The table below lists the formation energy, mean nearest-neighbour distance and density of 10 crystals of four elements, all calculated with PBEsol in VASP.

| crystal | formation energy (eV/atom) | mean nearest-neighbour distance (Å) | density (g/cm³) |
|---|---|---|---|
| Ba2NiB6O12 (R-3) | −2.4863 | 1.52 | 4.2 |
| LiAlPF (P6_3mc) | −1.2747 | 2.08 | 2.6 |
| KAgH2O2 (Pm) | −0.9146 | 1.46 | 3.8 |
| Li2GePbS4 (I-4) | −0.7375 | 2.36 | 3.7 |
| Ti2VWSe8 (Cmm2) | −0.6657 | 2.45 | 6.3 |
| CdSn2PbS4 (P4/mmm) | −0.4689 | 2.85 | 6.1 |
| Zn2SnTeSe2 (P-3m1) | −0.3401 | 2.76 | 6.7 |
| NiPdTe2Se2 (P2) | −0.3072 | 2.48 | 7.7 |
| Al4BSb2As3 (Imm2) | −0.0939 | 2.38 | 4.2 |
| In2AgAu11Sn2 (I4/mmm) | −0.0803 | 2.93 | 15.7 |

If we order the crystals by formation energy, the mean nearest-neighbour distance mostly increases along the list, so a higher formation energy tends to come with a larger mean nearest-neighbour distance. Al4BSb2As3 and CdSn2PbS4 go against this tendency. Al4BSb2As3 has the higher formation energy (−0.0939 eV/atom against −0.4689 eV/atom), yet its mean nearest-neighbour distance is smaller: 2.38 Å against 2.85 Å.